Calculations with PBE in GPAW give the lattice parameter c, Fermi velocity and density of states near the Fermi level of the 6 crystals of the NiAs type that contain germanium listed below.

```
crystal   c (Å)  mean Fermi velocity (×10⁵ m/s)  DOS within 0.2 eV of the Fermi level (states/eV per atom)
FeGe     6.8382                            3.30                                                        0.5
TiGe     6.4595                            3.31                                                        0.5
ZrGe     6.8435                            3.96                                                        0.4
PtGe     5.4190                            7.70                                                        0.5
PdGe     5.8281                            8.27                                                        0.4
GaGe     5.7394                           11.16                                                        0.5
```

The lattice parameter c ranges from 5.4190 Å for PtGe to 6.8435 Å for ZrGe. The lattice parameter c and the Fermi velocity tend to move in opposite directions: a larger lattice parameter c usually comes with a lower Fermi velocity. Compare ZrGe with FeGe: a larger lattice parameter c for ZrGe (6.8435 Å against 6.8382 Å) comes with a higher Fermi velocity (3.96 ×10⁵ m/s against 3.30 ×10⁵ m/s).